The table below gives band gap and density for 10 crystals that contain boron, calculated with AM05 using SIESTA 5.4.2. The mean atomic mass in the table is not a result of the calculations. It follows directly from the formula.

```
crystal           band gap (eV)  mean atomic mass (u)  density (g/cm³)
AlBAs2 (R3m)              0.588                 46.91             4.21
GaIn4BN6 (P3)             0.317                 51.99             6.66
BAsO4 (I-4)               4.294                 24.95             3.63
ScAlB2N4 (Pm)             2.146                 18.70             3.52
RbAgB2F8 (Amm2)           3.928                 30.58             3.16
BN (zinc blende)          4.397                 12.41             3.49
B4SbAs3 (Cm)              0.998                 48.72             5.43
Al3BP4 (P-43m)            1.034                 26.96             2.46
GaBN2 (P3m1)              3.396                 27.14             5.22
TaB (rock salt)           0.000                 95.88            13.48
```

The highest density here is that of TaB, 13.48 g/cm³, and the lowest is that of Al3BP4, 2.46 g/cm³. Across the table, a higher mean atomic mass tends to go with a higher density.

Compare RbAgB2F8 with BAsO4. Although RbAgB2F8 has the higher mean atomic mass (30.58 u, against 24.95 u), its density of 3.16 g/cm³ is lower than the 3.63 g/cm³ of BAsO4. RbAgB2F8 has the heavier atoms, yet it is less dense than BAsO4. The reason is that its atoms take up more room: 16.08 Å³ per atom against 11.42 Å³. Al3BP4 and ScAlB2N4 also go against the tendency. The mean atomic mass of Al3BP4 is 26.96 u and that of ScAlB2N4 is 18.70 u, while their densities are 2.46 g/cm³ and 3.52 g/cm³, so the density of Al3BP4 is lower. The atoms of Al3BP4 are heavier than those of ScAlB2N4, but each takes up 18.22 Å³, against 8.82 Å³ in ScAlB2N4. That is why Al3BP4 has the lower density.

Keep in mind that these calculations say nothing about whether each crystal can be made. Some have never been made and exist only on paper.